Listed below are 13 crystals of space group P2/m with their formation energies, as calculated with PBE+D3(BJ) in GPAW 26.7.0. The mean atomic mass came from the formula alone and needed no calculation.

| crystal | formation energy (eV/atom) | mean atomic mass (u) |
|---|---|---|
| TaNb3S8 | −1.15 | 59.68 |
| WMoS4 | −0.73 | 68.01 |
| In4Se3S3 | −0.57 | 79.24 |
| ZrHfTiSnS8 | −1.30 | 57.73 |
| Bi4Te3S3 | −0.31 | 131.49 |
| Bi2SeS2 | −0.46 | 112.21 |
| SbAsTeSe2 | −0.11 | 96.44 |
| ZrTiAs2Br2 | −0.85 | 74.79 |
| NbAlBi2Cl2 | −0.35 | 101.46 |
| Sn2SeS3 | −0.50 | 68.76 |
| HfTiSe2S2 | −1.38 | 74.74 |
| VBiS4 | −0.55 | 64.69 |
| Pt3SnSe6S2 | −0.39 | 103.49 |

The table showed a tendency for crystals of higher formation energy to have a higher mean atomic mass. Not every crystal followed this tendency. SbAsTeSe2, with a formation energy of −0.11 eV/atom, had a higher formation energy than Bi2SeS2 (−0.46 eV/atom), yet its mean atomic mass of 96.44 u was lower than the 112.21 u of Bi2SeS2. Another exception was found for VBiS4 and ZrTiAs2Br2. Although VBiS4 had the higher formation energy, at −0.55 eV/atom compared with −0.85 eV/atom for ZrTiAs2Br2, its mean atomic mass (64.69 u) was lower than that of ZrTiAs2Br2 (74.79 u).